# Crystals that contain selenium: calculated formation energy, density and band gap

We calculated the formation energy, density and band gap for 14 crystals that contain selenium and collected the results in the table below. The method was SCAN, and the program was VASP 6.6.1. The mean atomic mass in the table was not a result of the calculations. It followed directly from the chemical formula.

```
crystal,structure,mean atomic mass (u),formation energy (eV/atom),density (g/cm³),band gap (eV)
Pb2SeS,P4/mmm,131.4,-0.608,7.876,0.469
Hg3SeS2,I-4m2,124.1,-0.171,7.678,0.000
Hg4SeS3,P3m1,122.2,-0.166,7.635,0.000
IrSe2,rutile,116.7,-0.073,9.570,0.000
SnPbSeS,R3m,109.2,-0.468,6.645,0.454
GeSn2Te2Se,P-3m1,107.4,-0.200,6.301,0.000
SnSe,rock salt,98.8,-0.373,6.075,0.000
Cd4Se3S,P3m1,89.8,-0.709,5.356,1.032
CsLiSe,P4/nmm,72.9,-1.372,4.181,2.797
Ca2TeSe,R3m,71.7,-1.744,3.026,2.971
Mg4Te3Se,P3m1,69.9,-1.086,3.673,2.577
BaZrSeO2,P4/mmm,67.9,-2.795,5.716,2.111
LiY3TeSeS3,P-6,64.0,-1.651,2.925,1.917
Sc2SeS,R-3m,50.2,-1.966,4.384,0.000
```

The highest formation energy in the table belonged to IrSe2, with -0.073 eV/atom, and the lowest to BaZrSeO2, with -2.795 eV/atom. As a rule, a higher formation energy went along with a higher mean atomic mass in this table. The rule was a tendency, and it had exceptions.

The trend breaks for IrSe2 and Pb2SeS. Although the formation energy of IrSe2 is higher (-0.073 eV/atom, compared with -0.608 eV/atom for Pb2SeS), the mean atomic mass of IrSe2 is lower (116.7 u, compared with 131.4 u). The 3 crystals that contain tin had a mean formation energy of -0.347 eV/atom. For the other crystals the mean was -1.122 eV/atom.

These results did not show whether each of the crystals can be made in practice, and some of them exist only on paper.